Calculated outward shift of the neighbours and maximum shift of a host atom for point defects in crystals that contain indium

Calculations with MACE-MPA-0 in MACE were carried out for 7 point defects in crystals that contain indium, and the resulting outward shift of the neighbours and maximum shift of a host atom are collected in the table.

```
crystal	crystal structure	defect	mean outward shift of neighbours (Å)	max. shift of a host atom (Å)
ScInN2	P3m1	Sc vacancy, −2% biaxial strain in the (0001) plane, cell of 35 atoms	0.4	0.9
Cr2InAgO8	I-4	Ag-on-Cr antisite (site 2 of 2), cell of 24 atoms	0.4	0.6
Al3Ga2InN6	Cm	Ga vacancy (site 1 of 2), cell of 35 atoms	0.2	0.4
Al2In4Sb5P	P3m1	P-on-In antisite (site 3 of 4), cell of 36 atoms	-0.2	0.3
AlGa2In2As5	R3m	In-on-As antisite (next to 1 Al and 3 In), cell of 40 atoms	0.1	0.2
GaInSe2	–	In-on-Ga antisite, sheet, cell of 32 atoms	0.2	0.2
Sc4AlInN6	C2/m	In-on-Sc antisite (site 1 of 2), cell of 24 atoms	0.0	0.1
```

On the whole, maximum shift of a host atom increases along with outward shift of the neighbours: where the outward shift of the neighbours is larger, the maximum shift of a host atom is usually larger too. A counterexample is given by the In-on-As antisite in AlGa2In2As5 and the P-on-In antisite in Al2In4Sb5P. Although the In-on-As antisite in AlGa2In2As5 has the larger outward shift of the neighbours (0.1 Å against −0.2 Å), a smaller maximum shift of a host atom is obtained for it (0.2 Å against 0.3 Å). The 4 crystals that contain aluminium have a mean outward shift of the neighbours of 0.0 Å. For the remaining crystals it is 0.3 Å.